Computed formation energy, volume per atom and density of states near the Fermi level of selected crystals that contain sodium

SIESTA calculations at the vdW-DF-cx level gave the formation energy, volume per atom and density of states near the Fermi level of 9 crystals that contain sodium shown in the table.

| crystal | structure | formation energy (eV/atom) | volume per atom (Å³) | DOS within 0.2 eV of the Fermi level (states/eV per atom) |
|---|---|---|---|---|
| Na2AgPdF6 | Fm-3m | -1.924 | 15.526 | 0.367 |
| NaLiNbO2 | P3m1 | -1.840 | 12.739 | 0.349 |
| NaLiNbS2 | P3m1 | -1.045 | 19.570 | 0.450 |
| NaAu2 | cubic Laves | -0.273 | 20.369 | 0.232 |
| Na2MgHg | P6_3/mmc | -0.195 | 25.191 | 0.471 |
| NaAg2 | cubic Laves | -0.035 | 20.483 | 0.273 |
| Na2MgCd | P6_3/mmc | 0.020 | 27.257 | 0.503 |
| NaSi | CsCl type | 0.406 | 20.591 | 0.421 |
| NaSi | rock salt | 0.870 | 25.310 | 0.760 |

A higher density of states near the Fermi level usually goes together with a larger volume per atom in this table. One exception is Na2AgPdF6. Its density of states near the Fermi level is higher than that of NaAu2 (0.367 states/eV per atom against 0.232 states/eV per atom), but its volume per atom, 15.526 Å³, is smaller than that of NaAu2, 20.369 Å³. NaLiNbS2 and NaAg2 form another exception. Although NaLiNbS2 has a higher density of states near the Fermi level than NaAg2 (0.450 states/eV per atom and 0.273 states/eV per atom), the volume per atom of NaLiNbS2 (19.570 Å³) is smaller than that of NaAg2 (20.483 Å³). The density of states near the Fermi level is highest for NaSi (rock salt) (0.760 states/eV per atom) and lowest for NaAu2 (0.232 states/eV per atom).